Calculated values of elastic constant C12 and lattice parameter a are given below for 6 crystals with the zinc-blende structure. All were obtained with MACE-MPA-0+D3(BJ) using MACE 0.3.16.

```
crystal	C12 (GPa)	a (Å)
InP	60.80	5.9223
ZnO	125.55	4.5992
GaP	64.64	5.4483
AlSb	50.66	6.1396
CdS	53.62	5.8726
AlP	84.99	5.4405
```

Of all entries, the elastic constant C12 is highest for ZnO (125.55 GPa) and lowest for AlSb (50.66 GPa). Where the elastic constant C12 is higher, the lattice parameter a is, as a rule, smaller. An exception is formed by InP and CdS: the elastic constant C12 of InP (60.80 GPa) is higher than that of CdS (53.62 GPa), yet its lattice parameter a (5.9223 Å) is larger than that of CdS (5.8726 Å). A steady fall of the elastic constant C12 is observed down the group in the series AlP 84.99 GPa, GaP 64.64 GPa, InP 60.80 GPa, in which only one element is changed.